# Films with (11-20) faces: minimum direct gap, electron affinity and ionisation energy

Calculations with HSE06@PBE in GPAW 26.7.0 gave minimum direct gap, electron affinity and ionisation energy for 13 films with (11-20) faces. The results are listed below. These calculations start from structures relaxed with another method, PBE.

\begin{tabular}{lrrrrr}
\hline
crystal & crystal structure & film & minimum direct gap (eV) & electron affinity (eV) & ionisation energy (eV) \\
\hline
Cs2HF(11-20) & R-3m & 4.4 Å & 3.20 & 0.63 & 3.8 \\
MgBeO2(11-20) & P3m1 & 9.1 Å & 5.10 & 1.64 & 6.7 \\
CsMgCl3(11-20) & P6\_3/mmc & 11.2 Å & 5.85 & 1.94 & 7.8 \\
K4ZnP2(11-20) & R-3m & 11.3 Å & 1.17 & 2.00 & 3.1 \\
Sr2SO(11-20) & R-3m & 5.9 Å & 2.53 & 2.13 & 4.7 \\
MgPbSeS(11-20) & R3m & 4.0 Å & 3.46 & 2.63 & 5.9 \\
MgSiN2(11-20) & P3m1 & 7.8 Å & 2.98 & 2.77 & 5.7 \\
Zn3Se2S(11-20) & P3m1 & 4.0 Å & 3.55 & 3.14 & 6.7 \\
Al2O3(11-20) & R3m & 7.6 Å & 4.98 & 3.18 & 8.0 \\
Zr2Rh2BiSb(11-20) & R3m & 9.0 Å & 0.51 & 3.54 & 4.0 \\
GaAs(11-20) & wurtzite & 8.1 Å & 1.97 & 3.57 & 5.5 \\
GaAlAs2(11-20) & R3m & 10.2 Å & 1.66 & 4.06 & 5.5 \\
LiNbS3(11-20) & R3c & 9.5 Å & 2.35 & 4.65 & 7.0 \\
\hline
\end{tabular}

Crystals with a higher ionisation energy mostly have a larger minimum direct gap as well. Compare GaAs(11-20) and Cs2HF(11-20). For GaAs(11-20), the ionisation energy is 5.5 eV, for Cs2HF(11-20) it is 3.8 eV. So the ionisation energy of GaAs(11-20) is higher. But the minimum direct gap of GaAs(11-20), 1.97 eV, is smaller than that of Cs2HF(11-20), 3.20 eV.